Listed are 9 crystals of space group Cm that contain sulfur with their density and mean nearest-neighbour distance, all computed at the PET-OMat-S+D3(BJ) level in UPET.

| crystal | density (g/cm³) | mean nearest-neighbour distance (Å) |
|---|---|---|
| Bi2Sb2Te3SeS2 | 6.72 | 2.8331 |
| WMo3Se2S6 | 6.30 | 2.4198 |
| Sb6Te4Se3S2 | 6.06 | 2.8692 |
| ZrHf2SeS5 | 5.73 | 2.5486 |
| Ga2Sb2Te3S3 | 5.26 | 2.4790 |
| Ga5InSe4S2 | 4.80 | 2.4255 |
| GaIn3S4 | 4.50 | 2.4597 |
| AlGa4InSe3S3 | 4.40 | 2.4051 |
| Al8Se5S3 | 3.13 | 2.3758 |

Crystals with a larger mean nearest-neighbour distance mostly have a higher density. Against this, Ga2Sb2Te3S3 has a larger mean nearest-neighbour distance than WMo3Se2S6 (2.4790 Å against 2.4198 Å) but a lower density (5.26 g/cm³ against 6.30 g/cm³). For WMo3Se2S6 the mean nearest-neighbour distance is 2.4198 Å and the density is 6.30 g/cm³. For Ga5InSe4S2 they are 2.4255 Å and 4.80 g/cm³, so only the density differs clearly.